**Table of formation energy, effective hole mass and band gap for crystals of four elements**

This table holds 10 crystals of four elements. Each row gives the formation energy, effective hole mass and band gap, calculated with PBEsol in SIESTA.

| crystal | structure | formation energy (eV/atom) | hole mass (mₑ) | band gap (eV) |
|---|---|---|---|---|
| Sr3Hf2SnO9 | P-3m1 | -3.14 | 1.18 | 4.194 |
| ZnAl2GeO6 | I4/m | -1.61 | 1.09 | 0.611 |
| ZrSiGeN4 | I2_12_12_1 | -1.06 | 0.93 | 2.543 |
| CsRbLi4Br6 | C2/m | -1.88 | 0.90 | 4.386 |
| LuScAl2O6 | P-6m2 | -2.94 | 0.88 | 2.561 |
| Ba2Hf2S3O3 | Fmmm | -2.72 | 0.66 | 0.615 |
| Mg2Zn3CdO6 | R3 | -1.83 | 0.65 | 1.289 |
| NaLaTeSe | R3m | -1.57 | 0.62 | 1.558 |
| AlGa2SbAs2 | I-4m2 | -0.27 | 0.09 | 0.369 |
| AlGa5In2As8 | I-4m2 | -0.30 | 0.07 | 0.368 |

The table shows a trend. The band gap is usually smaller in crystals whose formation energy is higher. Ba2Hf2S3O3 has a formation energy of -2.72 eV/atom and a band gap of 0.615 eV. ZrSiGeN4 has a higher formation energy, -1.06 eV/atom. Its band gap, 2.543 eV, is nonetheless larger. This pair goes against the trend. Group the crystals. Those that contain aluminium (4 of them) average 0.977 eV in band gap. The remaining ones average 2.431 eV.